For 9 crystals of four elements, the densities of states near the Fermi level given here come from PBEsol+D3 calculations run in GPAW. All crystal structures are those relaxed with r2SCAN before the present runs. Values of mean atomic mass come from the chemical formula rather than from the calculations.

```
crystal     structure  mean atomic mass (u)  DOS within 0.2 eV of the Fermi level (states/eV per atom)
LuZnCuAs2        P3m1                  90.7                                                       0.07
AlGa3P2N2          Cm                  40.8                                                       0.04
ZnInBiTe          R3m                 129.2                                                       0.04
CdCu2PbTe4      I-42m                 119.6                                                       0.26
Al2Ga2SbN3         Pm                  44.6                                                       0.10
AlGa3As3N        Pmm2                  59.4                                                       0.03
In4TeSeO4        Cmmm                  73.0                                                       0.22
InCdCuO3         P3m1                  56.5                                                       0.37
AlGa3Sb3N        Pmm2                  76.9                                                       0.14
```

No clear link between mean atomic mass and density of states near the Fermi level appears among these crystals. The 3 crystals that contain copper have a mean density of states near the Fermi level of 0.23 states/eV per atom, the others one of 0.10 states/eV per atom. The density of states near the Fermi level of InCdCuO3, 0.37 states/eV per atom, is the highest density of states near the Fermi level listed, while that of AlGa3As3N, 0.03 states/eV per atom, is the lowest density of states near the Fermi level. The calculations cover crystals that may never have been made. They do not show which of them can be prepared.